Computed density and Fermi velocity, crystals that contain indium

Here we list 7 crystals that contain indium together with their density and Fermi velocity. The values are results of LDA calculations that we run in CP2K.

<table>
<tr><th>crystal</th><th>structure</th><th>density (g/cm³)</th><th>mean Fermi velocity (×10⁵ m/s)</th></tr>
<tr><td>ScInCu2</td><td>Heusler</td><td>7.8</td><td>6.1</td></tr>
<tr><td>InTe</td><td>rock salt</td><td>7.0</td><td>10.3</td></tr>
<tr><td>InSi</td><td>I-4m2</td><td>5.9</td><td>10.9</td></tr>
<tr><td>InAs</td><td>C2/m</td><td>7.4</td><td>10.8</td></tr>
<tr><td>InPb</td><td>R-3m</td><td>9.9</td><td>12.5</td></tr>
<tr><td>TiInP2</td><td>P4/mmm</td><td>5.3</td><td>5.4</td></tr>
<tr><td>MgIn</td><td>R-3m</td><td>5.1</td><td>12.4</td></tr>
</table>

The Fermi velocity does not follow the density in any clear way here.